# Indium vacancies: maximum shift of a host atom and outward shift of the neighbours

The rows hold 8 indium vacancies. Their maximum shift of a host atom and outward shift of the neighbours are calculated values, obtained with PBE in VASP.

```json
[
  {"crystal": "ScGaInAs3", "crystal structure": "P3m1", "defect": "In vacancy, cell of 23 atoms", "max. shift of a host atom (Å)": 0.19, "mean outward shift of neighbours (Å)": -0.14},
  {"crystal": "AlIn2P3", "crystal structure": "P3m1", "defect": "In vacancy (site 1 of 2), cell of 23 atoms", "max. shift of a host atom (Å)": 0.24, "mean outward shift of neighbours (Å)": -0.23},
  {"crystal": "InCuSn2O6", "crystal structure": "R3", "defect": "In vacancy, cell of 39 atoms", "max. shift of a host atom (Å)": 1.17, "mean outward shift of neighbours (Å)": 0.12},
  {"crystal": "GaIn2Te3", "crystal structure": "P-3m1", "defect": "In vacancy, cell of 23 atoms", "max. shift of a host atom (Å)": 0.16, "mean outward shift of neighbours (Å)": 0.07},
  {"crystal": "AlIn4As5", "crystal structure": "R3m", "defect": "In vacancy (site 2 of 4), cell of 29 atoms", "max. shift of a host atom (Å)": 0.36, "mean outward shift of neighbours (Å)": -0.32},
  {"crystal": "GaInP2", "crystal structure": "R3m", "defect": "In vacancy, +1.5% biaxial strain in the (0001) plane, cell of 27 atoms", "max. shift of a host atom (Å)": 0.32, "mean outward shift of neighbours (Å)": -0.21},
  {"crystal": "Al3In3Sb4P2", "crystal structure": "P3m1", "defect": "In vacancy (next to 3 P and 1 Sb), cell of 35 atoms", "max. shift of a host atom (Å)": 0.38, "mean outward shift of neighbours (Å)": -0.17},
  {"crystal": "Sc2In", "crystal structure": "P6_3/mmc", "defect": "In vacancy, cell of 35 atoms", "max. shift of a host atom (Å)": 1.31, "mean outward shift of neighbours (Å)": -0.19}
]
```

At the top for maximum shift of a host atom stands the In vacancy in Sc2In, with 1.31 Å. At the bottom stands the In vacancy in GaIn2Te3, with 0.16 Å. No clear link between maximum shift of a host atom and outward shift of the neighbours appears here. Split the table. The 3 crystals that contain gallium average 0.22 Å in maximum shift of a host atom, the remaining ones 0.69 Å.